## Log entry: minimum direct gaps of crystals of space group P31m

Table of minimum direct gaps for 12 crystals of space group P31m. The calculations were done in GPAW with GLLB-SC. The structures used here were relaxed with PBE first. Mean atomic mass comes straight from the formula, not from the calculations.

| crystal | mean atomic mass (u) | minimum direct gap (eV) |
|---|---|---|
| Zn3Hg3TeSe3S2 | 102 | 0.59 |
| Ga5InAs3P3 | 65 | 0.93 |
| GaIn5P6 | 69 | 1.37 |
| Al5InSb6 | 82 | 1.54 |
| Al2In3BN6 | 41 | 1.73 |
| Zn3Cd3TeSe3S2 | 80 | 1.74 |
| Zn3Pb3TeSe3S2 | 104 | 2.15 |
| Mg3Zn3TeSe3S2 | 58 | 2.86 |
| MgZn5O6 | 37 | 2.90 |
| Si5SnC6 | 28 | 4.05 |
| ScAl2Ga3N6 | 33 | 4.18 |
| Al5GaN6 | 24 | 5.62 |

- Of all crystals in the table, Al5GaN6 has the largest minimum direct gap (5.62 eV) and Zn3Hg3TeSe3S2 the smallest minimum direct gap (0.59 eV).
- Mean atomic mass and minimum direct gap tend to move in opposite directions here: where the mean atomic mass is higher, the minimum direct gap is mostly smaller.
- Compare Zn3Pb3TeSe3S2 with Ga5InAs3P3: mean atomic mass is 104 u and 65 u, minimum direct gap is 2.15 eV and 0.93 eV. So Zn3Pb3TeSe3S2 has the higher mean atomic mass but the larger minimum direct gap.
- Among the crystals, 3 contain nitrogen. Their mean minimum direct gap is 3.84 eV, against 2.01 eV for the remaining ones.